For 8 films with (10-10) faces, the band gap, ionisation energy and electron affinity were calculated with WC using GPAW, and the results are collected in the following table. The geometries were taken from an earlier relaxation with PBE.

\begin{tabular}{lrrrrr}
\hline
crystal & crystal structure & film & band gap (eV) & ionisation energy (eV) & electron affinity (eV) \\
\hline
CdSe(10-10) & wurtzite & 11.4 Å & 1.1 & 5.768 & 4.6 \\
Al6As5P(10-10) & P31m & 6.0 Å & 1.0 & 5.422 & 4.4 \\
CdTe(10-10) & wurtzite & 16.1 Å & 1.0 & 5.329 & 4.3 \\
GaP(10-10) & wurtzite & 13.4 Å & 1.3 & 5.262 & 4.0 \\
ZnS(10-10) & wurtzite & 10.0 Å & 2.2 & 6.093 & 3.9 \\
ZnTe(10-10) & wurtzite & 7.5 Å & 1.8 & 5.324 & 3.6 \\
Na3Sb(10-10) & P6\_3/mmc & 4.6 Å & 0.4 & 2.758 & 2.4 \\
SiC(10-10) & P6\_3mc & 5.4 Å, H-capped & 3.1 & 5.090 & 2.0 \\
\hline
\end{tabular}

At 4.6 eV, the electron affinity of CdSe(10-10) is largest among these crystals, and at 2.0 eV, that of SiC(10-10) is smallest. On the whole, the ionisation energy follows the electron affinity, with crystals of larger electron affinity mostly showing a higher ionisation energy. A counterexample is provided by Al6As5P(10-10), whose electron affinity of 4.4 eV is larger than the 3.9 eV of ZnS(10-10), while its ionisation energy of 5.422 eV is lower than that of ZnS(10-10), which is 6.093 eV.